Results for point defects in crystals that contain sulfur: gap between filled and empty levels and defect formation energy

We calculated the gap between filled and empty levels and defect formation energy of 8 point defects in crystals that contain sulfur with PBEsol, using Quantum ESPRESSO, and collect the results here.

\begin{tabular}{lrrrr}
\hline
crystal & crystal structure & defect & gap between filled and empty levels (eV) & defect formation energy (eV) \\
\hline
Zn5CdS6 & P3m1 & S vacancy (site 6 of 6), cell of 35 atoms & 1.578 & 3.8 \\
Zn3HgSeS3 & P3m1 & Se interstitial, cell of 33 atoms & 0.954 & 1.8 \\
Hg2SeS & P-4m2 & Se vacancy, cell of 31 atoms & 0.366 & 1.6 \\
ZnHgS2 & P6\_3mc & Cu interstitial, cell of 33 atoms & 0.000 & 1.5 \\
Sb2S3 & – & Sb-on-S antisite (1-fold site), sheet, cell of 30 atoms & 0.142 & 1.4 \\
Zn4TeSe2S & Pm & S interstitial, cell of 33 atoms & 1.054 & 1.3 \\
Ge2SeS & – & Ge vacancy (next to 2 S and 1 Se), sheet, cell of 31 atoms & 0.000 & 0.9 \\
CdS & wurtzite & F interstitial, cell of 37 atoms & 0.000 & -1.2 \\
\hline
\end{tabular}

If you sort the crystals by defect formation energy, the gap between filled and empty levels mostly increases along with it, though a few crystals break the pattern. The trend does not hold for the Se vacancy in Hg2SeS and the S interstitial in Zn4TeSe2S. With 1.6 eV against 1.3 eV, the Se vacancy in Hg2SeS has the higher defect formation energy, and still its gap between filled and empty levels, at 0.366 eV, is smaller than that of the S interstitial in Zn4TeSe2S, at 1.054 eV. Crystals that contain zinc, 4 in this table, average 0.897 eV in gap between filled and empty levels, while the others average 0.127 eV. These are neutral defects, and the energies assume that atoms are exchanged with the pure elements.